# Computed formation energy, mean nearest-neighbour distance and density of crystals that contain germanium

For 12 crystals that contain germanium, the table reports the formation energy, mean nearest-neighbour distance and density. These are calculated values: CP2K 2026.2 was used with LDA throughout. The mean atomic mass needs no calculation. It is given by the formula of each crystal.

```
crystal       structure  mean atomic mass (u)  formation energy (eV/atom)  mean nearest-neighbour distance (Å)  density (g/cm³)
MgSi2GeN4           I-4                 26.14                       −0.94                                 1.86             3.89
Si3GeC6             R3m                 22.90                        0.68                                 1.72             3.94
Ge3Sb2O9         P6_3/m                 43.24                       −1.71                                 1.76             5.09
Si4Ge7Sn5          P3m1                 75.89                        0.11                                 2.46             5.16
GeSnSb4Te4S4         Cm                 94.07                       −0.19                                 2.69             5.81
Ge3N4             I-43d                 39.13                       −0.42                                 1.82             5.97
Ge4Sn2TeSe5          P1                 87.53                       −0.23                                 2.68             6.11
Ge5C3              Pmm2                 49.90                        0.53                                 2.02             6.12
GaTlGe2Te2          R3m                112.43                       −0.09                                 2.57             6.53
GaGeSb3Te7         P3m1                116.74                       −0.12                                 2.93             6.67
GeSn5C4            P3m1                 71.42                        0.84                                 2.19             6.72
GeBi2Te4          I-4m2                143.00                        0.00                                 2.99             7.40
```

Of all crystals in the table, GeBi2Te4 has the largest mean nearest-neighbour distance (2.99 Å) and Si3GeC6 the smallest (1.72 Å). There is a tendency, with some exceptions, for the mean atomic mass to be higher in crystals where the mean nearest-neighbour distance is larger. MgSi2GeN4 and Ge3Sb2O9 go against this tendency. The mean nearest-neighbour distance of MgSi2GeN4 (1.86 Å) is larger than that of Ge3Sb2O9 (1.76 Å), yet its mean atomic mass (26.14 u) is lower than the mean atomic mass of Ge3Sb2O9 (43.24 u).

Whether each of these crystals can be made is not something these calculations can show. Some exist only on paper.